**Elastic constant C44, elastic constant C33 and Debye temperature, calculated for crystals of four elements**

This table holds calculated elastic constant C44, elastic constant C33 and Debye temperature for 18 crystals of four elements. The method was SevenNet-l3i5, and the program was SevenNet 0.13.0.

| crystal | C44 (GPa) | C33 (GPa) | elastic Debye temperature (K) |
|---|---|---|---|
| Ta2NbCN2 (P3m1) | 135.1 | 716.7 | 535.9 |
| TiTaNbC3 (I4mm) | 134.3 | 595.5 | 650.5 |
| Hf2Cr3CN4 (R-3m) | 109.8 | 427.8 | 498.1 |
| FeCoNi3Pd3 (P-4m2) | 86.2 | 168.9 | 343.0 |
| HfCrCN (R3m) | 70.9 | 319.7 | 374.3 |
| BaCaHf2O6 (P4/mmm) | 65.7 | 329.6 | 473.9 |
| YIn2BiO6 (P-3m1) | 57.8 | 165.5 | 360.1 |
| Ta3Nb3AlPt (R3) | 56.9 | 242.3 | 252.6 |
| Zr3Hf3AlGe (R-3) | 50.3 | 146.8 | 247.3 |
| Sc2SnPbO6 (R-3) | 46.3 | 192.1 | 414.4 |
| Sr3LiNbO6 (R-3c) | 40.6 | 165.2 | 419.9 |
| VInSi2O8 (I-4m2) | 40.3 | 340.9 | 556.9 |
| YTaCu8Ag2 (R3m) | 32.6 | 185.2 | 270.5 |
| AlInCdO4 (R3m) | 26.8 | 276.7 | 371.0 |
| CuAuSnBi (P3m1) | 20.6 | 101.2 | 145.4 |
| YCd4BiO4 (P4/mmm) | 13.9 | 82.5 | 200.5 |
| SnPb3Te3S (P4/mmm) | 11.3 | 101.1 | 173.2 |
| Mg2Zn2AgAu (P-6m2) | 5.8 | 61.0 | 152.0 |

Of all entries, TiTaNbC3 has the highest Debye temperature (650.5 K) and CuAuSnBi the lowest (145.4 K). A higher Debye temperature tends to go with a higher elastic constant C33, though not without exceptions.

Sr3LiNbO6 and Ta3Nb3AlPt go against this tendency. The Debye temperature of Sr3LiNbO6 is 419.9 K and that of Ta3Nb3AlPt is 252.6 K, but the elastic constant C33 of Sr3LiNbO6, 165.2 GPa, is lower than that of Ta3Nb3AlPt, 242.3 GPa. The 4 crystals that contain carbon have a mean Debye temperature of 514.7 K, the others one of 312.9 K.